## Density of states near the Fermi level and maximum atomic spin moment for a set of point defects in crystals that contain molybdenum

Below are the density of states near the Fermi level and maximum atomic spin moment of 9 point defects in crystals that contain molybdenum. All values come from PBE calculations run in GPAW 26.7.0.

```json
[
  {"crystal": "NiMoSi", "crystal structure": "half-Heusler", "defect": "Cu-doped, cell of 24 atoms", "DOS within 0.4 eV of the Fermi level (states/eV per atom)": 0.983, "max. spin moment of an atom (μB)": 1.16},
  {"crystal": "Co6WMo", "crystal structure": "P-6m2", "defect": "16.7% Ni", "DOS within 0.4 eV of the Fermi level (states/eV per atom)": 0.950, "max. spin moment of an atom (μB)": 0.30},
  {"crystal": "Mo5Si3", "crystal structure": "P6_3/mcm", "defect": "Cr-doped, cell of 32 atoms", "DOS within 0.4 eV of the Fermi level (states/eV per atom)": 0.835, "max. spin moment of an atom (μB)": 2.05},
  {"crystal": "Mo", "crystal structure": "bcc", "defect": "12.5% Fe", "DOS within 0.4 eV of the Fermi level (states/eV per atom)": 0.776, "max. spin moment of an atom (μB)": 2.15},
  {"crystal": "FeCoMo4B4", "crystal structure": "P4/m", "defect": "12.5% Ga", "DOS within 0.4 eV of the Fermi level (states/eV per atom)": 0.655, "max. spin moment of an atom (μB)": 1.94},
  {"crystal": "MoO2", "crystal structure": "P4_2/mnm", "defect": "Mo vacancy, cell of 23 atoms", "DOS within 0.4 eV of the Fermi level (states/eV per atom)": 0.489, "max. spin moment of an atom (μB)": 1.58},
  {"crystal": "Ti3Al2Mo3C4", "crystal structure": "P3m1", "defect": "16.7% Mn", "DOS within 0.4 eV of the Fermi level (states/eV per atom)": 0.445, "max. spin moment of an atom (μB)": 1.77},
  {"crystal": "MoSnO4", "crystal structure": "Cmmm", "defect": "Mo vacancy, cell of 23 atoms", "DOS within 0.4 eV of the Fermi level (states/eV per atom)": 0.176, "max. spin moment of an atom (μB)": 1.38},
  {"crystal": "WMoSi4", "crystal structure": "P4/mmm", "defect": "Mn-doped, cell of 24 atoms", "DOS within 0.4 eV of the Fermi level (states/eV per atom)": 0.167, "max. spin moment of an atom (μB)": 0.71}
]
```

We see no clear link between the density of states near the Fermi level and the maximum atomic spin moment for these crystals.